## Calculated volume per atom and formation energy for crystals that contain nickel

The volume per atom and formation energy given here for 9 crystals that contain nickel were obtained by calculation, using optB86b-vdW as implemented in VASP.

```
crystal   structure  volume per atom (Å³)  formation energy (eV/atom)
NiGe           Pnma                  13.6                       -0.33
FeNiGe     P6_3/mmc                  12.0                       -0.16
MnFeNi6      P4/mmm                  10.9                       -0.09
Ni5GeAs      P4/mmm                  12.1                       -0.26
CrFeNiCu       P4mm                  11.1                        0.13
NiPdPtRu       Pmmm                  13.7                        0.13
InNiCu2      P4/mmm                  13.5                       -0.02
LaNi2Cu3       Cmmm                  14.8                       -0.25
In2Ni3Ag      P-6m2                  16.7                       -0.04
```

Of all crystals in the table, In2Ni3Ag has the largest volume per atom (16.7 Å³) and MnFeNi6 the smallest (10.9 Å³). Comparing the formation energy with the volume per atom across the table, no clear pattern appears.